# Calculated elastic constant C12, elastic constant C44, minimum optical phonon frequency and formation energy: crystals of three elements

Each row holds one of 6 crystals of three elements. The columns give elastic constant C12, elastic constant C44, minimum optical phonon frequency and formation energy. The values come from calculations with LDA in CP2K 2026.2.

```
crystal	C12 (GPa)	C44 (GPa)	min. optical phonon at Γ (cm⁻¹)	formation energy (eV/atom)
Co2NiTe4 (spinel)	73.6	41.5	89	-0.1404
Bi3SbS6 (R3m)	31.7	34.4	24	-0.3684
ZnSn3S4 (Pm-3m)	24.0	19.1	-103	-0.4348
ScInN2 (P4/mmm)	93.5	133.0	148	-1.1372
ScGaN2 (P4/mmm)	77.8	158.3	110	-1.2897
YScAs2 (P4/mmm)	81.8	41.3	101	-1.5357
```

In most pairs of crystals, the one with the higher elastic constant C12 also has the higher minimum optical phonon frequency. The tendency fails for YScAs2 and ScGaN2. The elastic constant C12 is 81.8 GPa for YScAs2 and 77.8 GPa for ScGaN2. The minimum optical phonon frequency is 101 cm⁻¹ for YScAs2 and 110 cm⁻¹ for ScGaN2, so that of YScAs2 is lower. The 3 crystals that contain scandium have a mean elastic constant C12 of 84.4 GPa. For the others the mean is 43.1 GPa. In this table, a phonon frequency below zero is an imaginary frequency. The structure in this form is then not stable.